## Results for crystals of three elements: band gaps

The following values of band gaps were obtained from LDA calculations in GPAW for 10 crystals of three elements. The crystal structures had been relaxed with PBE before these calculations. The mean atomic mass is not a result of the calculations, but follows directly from the formula.

| crystal | mean atomic mass (u) | band gap (eV) |
|---|---|---|
| Li2InPb (P4/mmm) | 83.97 | 0.00 |
| LiNbO3 (R-3c) | 29.57 | 2.43 |
| Al2GaN3 (R3) | 27.62 | 3.27 |
| Ti2PN (P4/mmm) | 35.18 | 0.00 |
| Sr2RhO4 (I4/mmm) | 48.88 | 0.00 |
| VMoN2 (P-6m2) | 43.73 | 0.00 |
| ZnSiO3 (C2/m) | 28.29 | 2.61 |
| ZrHfN2 (P4/mmm) | 74.43 | 0.00 |
| Cd4SeS3 (Amm2) | 78.10 | 0.50 |
| Al2CdS4 (spinel) | 42.09 | 2.23 |

The table shows a tendency for the band gap to be smaller in crystals whose mean atomic mass is higher. An exception is found in Cd4SeS3 and Ti2PN: although the mean atomic mass of Cd4SeS3 is higher (78.10 u against 35.18 u), its band gap is larger than that of Ti2PN (0.50 eV against 0.00 eV).

The band gaps from LDA are, in general, underestimates of the measured values.